**Crystals of space group P4/mmm that contain nitrogen: lattice parameter c and volume per atom**

Values for lattice parameter c and volume per atom of 6 crystals of space group P4/mmm that contain nitrogen come from rev-vdW-DF2 calculations run in VASP. The mean atomic mass column is taken from the formula, not calculated.

```
crystal,mean atomic mass (u),c (Å),volume per atom (Å³)
TiNbN2,42.20,4.343,10.3
Ga2PN,46.11,4.765,13.6
ZrNbN2,53.04,4.506,11.4
NbMoN2,54.22,4.384,10.5
ScHfN2,62.87,4.492,11.4
HfNbN2,74.85,4.481,11.2
```

Where the lattice parameter c is larger, the volume per atom is mostly larger as well.